Listed below are the calculated volume per atom and Young's modulus of 10 crystals of three elements. All values come from PBEsol calculations carried out in VASP.

| crystal | structure | volume per atom (Å³) | Young's modulus (GPa) |
|---|---|---|---|
| Ba3CaS4 | Pm-3m | 29.80 | 70.57 |
| In5SbAs4 | I-4m2 | 29.48 | 63.54 |
| YAuSn | half-Heusler | 24.36 | 115.14 |
| YTiGa | P4/nmm | 20.93 | 95.76 |
| AgPd2Sn2 | P3m1 | 19.08 | 93.89 |
| SiSn5C6 | P31m | 14.83 | 245.31 |
| Sc2AlN3 | Imm2 | 12.93 | 143.90 |
| Sn3PbO8 | Cmmm | 12.68 | 192.27 |
| TiInN2 | P4/mmm | 11.11 | 277.67 |
| Ti3NbC4 | Pm-3m | 10.21 | 490.43 |

The Young's modulus ranges from 63.54 GPa for In5SbAs4 to 490.43 GPa for Ti3NbC4. Crystals with a higher Young's modulus tend to have a smaller volume per atom. An exception is found in YAuSn and AgPd2Sn2: although the Young's modulus of YAuSn is higher (115.14 GPa against 93.89 GPa), its volume per atom is larger than that of AgPd2Sn2 (24.36 Å³ against 19.08 Å³).